### The minimum direct gap and density of crystals of two elements

We calculated the minimum direct gap and density for 12 crystals of two elements with optB88-vdW in CP2K. The results are given in the table. Only the mean atomic mass was independent of the calculations, being fixed by the formula of each crystal.

\begin{tabular}{lrrrr}
\hline
crystal & structure & minimum direct gap (eV) & mean atomic mass (u) & density (g/cm³) \\
\hline
SiO2 & I4\_1/amd & 6.56 & 20 & 3.800 \\
HfO2 & P4\_2/nmc & 4.91 & 70 & 10.530 \\
CaH2 & Pnma & 3.87 & 14 & 2.000 \\
LiH & rock salt & 3.35 & 4 & 0.817 \\
GeO2 & P6\_222 & 3.02 & 35 & 3.483 \\
SiS2 & Ibam & 2.90 & 31 & 2.091 \\
SiS2 & CdI2 type & 2.05 & 31 & 2.772 \\
CrO3 & Ama2 & 1.98 & 25 & 2.896 \\
WO3 & Cmcm & 1.73 & 58 & 6.033 \\
ScN & P6\_3/mmc & 1.18 & 29 & 3.639 \\
MoTe2 & R3m & 0.95 & 117 & 7.135 \\
TiGe & zinc blende & 0.27 & 60 & 3.989 \\
\hline
\end{tabular}

Crystals with a higher density mostly had a higher mean atomic mass as well, though the tendency was not strict. For SiO2 compared with SiS2 (Ibam), the tendency was reversed. The density was 3.800 g/cm³ against 2.091 g/cm³, while the mean atomic mass was 20 u against 31 u, so SiO2 had the higher density and still the lower mean atomic mass. Although the atoms of SiS2 (Ibam) were heavier on average, SiS2 (Ibam) had the lower density. This followed from the volume per atom, 24.404 Å³ for SiS2 (Ibam) and 8.751 Å³ for SiO2. Density is mean atomic mass over volume per atom, and the difference in volume outweighed the difference in mass. Of all entries, HfO2 had the highest density (10.530 g/cm³) and LiH the lowest density (0.817 g/cm³).